For 14 crystals that contain gold, the table gives the volume per atom, Young's modulus, minimum optical phonon frequency and density as calculated with SevenNet-0 in SevenNet.

```
crystal,structure,volume per atom (Å³),Young's modulus (GPa),min. optical phonon at Γ (cm⁻¹),density (g/cm³)
AuSbTe2,P3m1,36.510,6,12.25,6.5
Li4AuPd3Pb4,C222,21.509,13,17.56,8.8
AuGe2Pb2,Aea2,24.864,18,24.11,10.1
InAuBi,P4/nmm,27.532,20,34.74,10.5
NaAuC2N2,R-3,18.610,22,24.30,4.0
AlInAu,half-Heusler,21.758,27,118.18,8.6
NiAuSn8,C222,24.754,27,27.13,8.1
Li2Au3Sn,C2/m,17.796,31,41.38,11.3
HfAu7Pt,Imm2,18.045,35,42.41,17.9
ScAu7Pt,Imm2,17.911,36,45.32,16.7
LaAuSi,I4_1md,23.509,58,48.82,8.6
La2Co3AuSi4,P-4m2,16.937,104,58.54,7.5
Cr2GaAuO4,C2/m,11.986,119,-44.76,7.5
Fe2Ni2AuPt3,Pmm2,13.771,142,44.00,15.2
```

On the whole, a larger volume per atom goes with a lower Young's modulus. Compare NiAuSn8 and Li4AuPd3Pb4: the first has the larger volume per atom, 24.754 Å³ against 21.509 Å³, but its Young's modulus is higher, 27 GPa against 13 GPa. The tendency also fails for LaAuSi and NaAuC2N2. Of the two, LaAuSi has the larger volume per atom, at 23.509 Å³ against 18.610 Å³, while its Young's modulus (58 GPa) is higher than that of NaAuC2N2 (22 GPa). With 142 GPa, Fe2Ni2AuPt3 has the highest Young's modulus of all, while the Young's modulus of AuSbTe2, 6 GPa, is the lowest in the table. Negative entries in the table denote imaginary frequencies. Their presence shows that the structure is not stable in this form.